This table gives calculated values of the density and mean nearest-neighbour distance for 9 crystals of space group I4_1md. All values come from SevenNet-0 calculations run in SevenNet.

```
crystal  density (g/cm³)  mean nearest-neighbour distance (Å)
TaBi                13.5                                2.928
WAs                 12.9                                2.564
GdAgSeO              7.6                                2.398
TaAlS4               4.6                                2.376
VMoB2                7.1                                2.056
ZrTaO4               7.3                                2.052
HfVO4                7.0                                1.964
GeSnO4               6.3                                1.933
SnSiO4               5.7                                1.823
```

On the whole, the mean nearest-neighbour distance rises with the density: where the density is higher, the mean nearest-neighbour distance is mostly larger too. HfVO4 and TaAlS4 go against this tendency. The density is 7.0 g/cm³ for HfVO4 and 4.6 g/cm³ for TaAlS4, so it is higher for HfVO4, but the mean nearest-neighbour distance of HfVO4 is smaller: 1.964 Å compared with 2.376 Å. If you split the table into the 5 crystals that contain oxygen and the rest, the mean density is 6.8 g/cm³ for the first group and 9.5 g/cm³ for the second. The density ranges from 4.6 g/cm³ for TaAlS4 to 13.5 g/cm³ for TaBi.